## Elastic constant C44 and bulk modulus of crystals of two elements

Here you will find calculated values of the elastic constant C44 and bulk modulus for 18 crystals of two elements. The calculations were done with MACE-MPA-0 in MACE 0.3.16. The column with the mean atomic mass is derived from the formula of each crystal rather than calculated.

| crystal | C44 (GPa) | mean atomic mass (u) | bulk modulus (GPa) |
|---|---|---|---|
| ZrS2 (I-42d) | 8.67 | 52 | 13 |
| Li9Sn4 (P6_3/mmc) | 13.62 | 41 | 27 |
| CoNi2 (CdI2 type) | 90.61 | 59 | 210 |
| GeC (wurtzite) | 86.44 | 42 | 177 |
| Si3N4 (P6_3/m) | 110.57 | 20 | 239 |
| Si9C (I-4m2) | 66.53 | 26 | 88 |
| RbH (rock salt) | 8.47 | 43 | 17 |
| Ni5Pd (P-3m1) | 58.27 | 67 | 192 |
| GaRu3 (P6_3/mmc) | 66.94 | 93 | 248 |
| CrSn2 (P6_422) | 9.70 | 96 | 42 |
| NbN (rock salt) | 17.09 | 53 | 335 |
| BeS (wurtzite) | 44.98 | 21 | 114 |
| PrB6 (Pm-3m) | 60.83 | 29 | 198 |
| Mg2Sn (antifluorite) | 24.97 | 56 | 44 |
| CaAl2 (cubic Laves) | 41.91 | 31 | 57 |
| IrMo (R-3m) | 141.52 | 144 | 300 |
| TaMo2 (I4/mmm) | 87.83 | 124 | 315 |
| ZrMo2 (cubic Laves) | 75.79 | 94 | 167 |

In most cases, a crystal whose elastic constant C44 is higher also has a bulk modulus that is higher, although there are exceptions. Not every pair follows the trend. GeC, whose elastic constant C44 is higher than that of NbN (86.44 GPa versus 17.09 GPa), has a bulk modulus of 177 GPa, which is lower than the 335 GPa found for NbN. Si9C and GaRu3 are a useful pair to compare. Their elastic constant C44 is nearly equal, 66.53 GPa and 66.94 GPa, while the bulk modulus differs clearly, 88 GPa and 248 GPa.